### Mean nearest-neighbour distance and formation energy, calculated for crystals that contain potassium

This brief covers 16 crystals that contain potassium. Their mean nearest-neighbour distance and formation energy were calculated with PET-MAD-S 1.6+D3(BJ), run in UPET. Unlike the other columns, the mean atomic mass comes from the formula alone.

| crystal | structure | mean atomic mass (u) | mean nearest-neighbour distance (Å) | formation energy (eV/atom) |
|---|---|---|---|---|
| K2AgP | Cmcm | 54.3 | 2.878 | −0.464 |
| KLiSb2F12 | R-3m | 32.3 | 1.946 | −2.739 |
| KHF2 | I4/mcm | 19.5 | 1.533 | −2.478 |
| KAlAgF5 | Pmmm | 33.6 | 2.023 | −3.016 |
| KZnP | P6_3/mmc | 45.2 | 2.689 | −0.617 |
| KLaCl4 | R-3m | 53.3 | 2.899 | −2.680 |
| KLaBr2Cl2 | R3m | 68.1 | 2.971 | −2.519 |
| K2GeF6 | P-3m1 | 29.4 | 2.021 | −3.057 |
| KLaBr4 | R-3m | 82.9 | 3.061 | −2.381 |
| KNaSe | P4/nmm | 47.0 | 3.056 | −1.292 |
| CsK2Sb | Heusler | 83.2 | 3.679 | −0.616 |
| K2Ca2BrCl5 | Cmmm | 41.6 | 2.818 | −2.548 |
| CsK2P | Heusler | 60.5 | 3.478 | −0.360 |
| K2SnPbICl5 | Pmmm | 70.8 | 2.996 | −1.532 |
| KYI2F2 | R3m | 70.0 | 2.625 | −2.737 |
| KHgSb | P6_3/mmc | 120.5 | 3.093 | −0.464 |

The formation energy of CsK2P is the highest in the table, at −0.360 eV/atom, and that of K2GeF6 the lowest, at −3.057 eV/atom. On the whole, the formation energy rises with the mean nearest-neighbour distance. Compare KLaBr4 with K2AgP: the mean nearest-neighbour distance is 3.061 Å against 2.878 Å, so larger for KLaBr4, while the formation energy of KLaBr4 is lower, −2.381 eV/atom against −0.464 eV/atom. The mean nearest-neighbour distance is almost equal for KLaBr4 and KNaSe, at 3.061 Å and 3.056 Å, yet their formation energy differs clearly, −2.381 eV/atom against −1.292 eV/atom. Crystals that contain phosphorus (3 in the table) average −0.480 eV/atom in formation energy, and the rest −2.158 eV/atom.

Such calculations cannot confirm that all of these crystals can be made. Some have so far existed only on paper.